We calculated the minimum direct gaps of 12 crystals that contain arsenic with rev-vdW-DF2 as implemented in CP2K, and the table that follows reports the values obtained. Before these calculations, the crystal structures had been relaxed with r2SCAN. Unlike the other columns, the mean atomic mass was not calculated but derived from the formula of each crystal.

| crystal | structure | mean atomic mass (u) | minimum direct gap (eV) |
|---|---|---|---|
| AlInAsP | Pm | 61.92 | 0.9 |
| Al3GaAs2P2 | Pm | 45.31 | 1.5 |
| Ga7BAs8 | Pm | 68.64 | 0.3 |
| Al2GaAsP2 | Imm2 | 43.43 | 1.6 |
| NaAsF4 | R-3m | 28.98 | 4.0 |
| Al7As6P | R3m | 47.81 | 2.0 |
| GaIn2AsP2 | Imm2 | 72.71 | 0.4 |
| Sr2Ca2As2O | Cmm2 | 60.18 | 1.3 |
| Ga7As6P | R3m | 69.18 | 0.4 |
| AlAs | wurtzite | 50.95 | 1.8 |
| Ga2In2AsP3 | Pmm2 | 67.12 | 0.4 |
| Sr3As4 | Fdd2 | 80.36 | 0.8 |

As a rule, though not without exceptions, the crystals with a higher mean atomic mass are those with a smaller minimum direct gap. Not all crystals follow the trend, as Sr3As4 and Ga7BAs8 show. The mean atomic mass is higher for Sr3As4 (80.36 u versus 68.64 u), but the minimum direct gap of Sr3As4, 0.8 eV, is larger than that of Ga7BAs8, 0.3 eV. Splitting the table into the 6 crystals that contain gallium and the rest, we obtain mean minimum direct gap values of 0.8 eV and 1.8 eV, respectively. Calculations of this kind do not show whether all of these crystals can actually be made, and some of them exist only on paper.